None of the numbers in this table were measured. They are the formation energy, Fermi velocity and mean nearest-neighbour distance of 9 crystals of three elements, computed with rev-vdW-DF2 in VASP.

```
crystal  structure  formation energy (eV/atom)  mean Fermi velocity (×10⁵ m/s)  mean nearest-neighbour distance (Å)
SiPbBi2        R3m                        0.34                             6.6                               2.8573
VGaGe2         R3m                        0.18                             4.5                               2.7154
CdSnTe2       P4mm                       -0.05                             4.6                               2.9678
IrTeO         P3m1                       -0.06                             2.3                               2.3625
AlCuTe2       Amm2                       -0.10                             8.7                               2.7114
ReSeS          R3m                       -0.25                             3.2                               2.4478
Ti2SiGe       Pmmm                       -0.50                             3.5                               2.6203
Sc2AlGa     P4/mmm                       -0.53                             3.8                               2.8994
TiVC           R3m                       -0.56                             2.6                               2.0441
```

The highest Fermi velocity belongs to AlCuTe2 (8.7 ×10⁵ m/s), while IrTeO has the lowest (2.3 ×10⁵ m/s). The mean nearest-neighbour distance and the Fermi velocity are broadly linked, in that crystals with a larger mean nearest-neighbour distance mostly show a higher Fermi velocity. One exception is Sc2AlGa. Its mean nearest-neighbour distance of 2.8994 Å is larger than the 2.7114 Å of AlCuTe2, but its Fermi velocity, at 3.8 ×10⁵ m/s, is lower than that of AlCuTe2, at 8.7 ×10⁵ m/s. Compare VGaGe2 and AlCuTe2. Their mean nearest-neighbour distance hardly differs, at 2.7154 Å and 2.7114 Å, while their Fermi velocity is clearly apart, at 4.5 ×10⁵ m/s and 8.7 ×10⁵ m/s.